### Computed volume per atom, minimum direct gap and density across crystals of three elements

For 8 crystals of three elements, the volume per atom, minimum direct gap and density were calculated with GAM, using VASP 6.6.1, and the results are collected in the table.

| crystal | volume per atom (Å³) | minimum direct gap (eV) | density (g/cm³) |
|---|---|---|---|
| Al7Sb3As4 (R3m) | 26.892 | 0.36 | 3.77 |
| Mg3AsN (Pm-3m) | 15.554 | 0.38 | 3.46 |
| Bi2TeO6 (Cmce) | 14.126 | 1.49 | 8.38 |
| AlAgO2 (P6_3/mmc) | 11.709 | 2.19 | 5.92 |
| MgSiN2 (I-42d) | 10.684 | 4.03 | 3.12 |
| CuPN2 (I-42d) | 10.044 | 2.50 | 5.06 |
| MgHF (P4/nmm) | 9.940 | 1.64 | 2.47 |
| BeSiN2 (I-42d) | 8.551 | 4.13 | 3.16 |

Crystals with a larger minimum direct gap tend to have a smaller volume per atom. MgSiN2 and MgHF go against this tendency: MgSiN2 has the larger minimum direct gap (4.03 eV against 1.64 eV), yet its volume per atom is larger, 10.684 Å³ against 9.940 Å³. The volume per atom spans from 8.551 Å³ for BeSiN2 to 26.892 Å³ for Al7Sb3As4.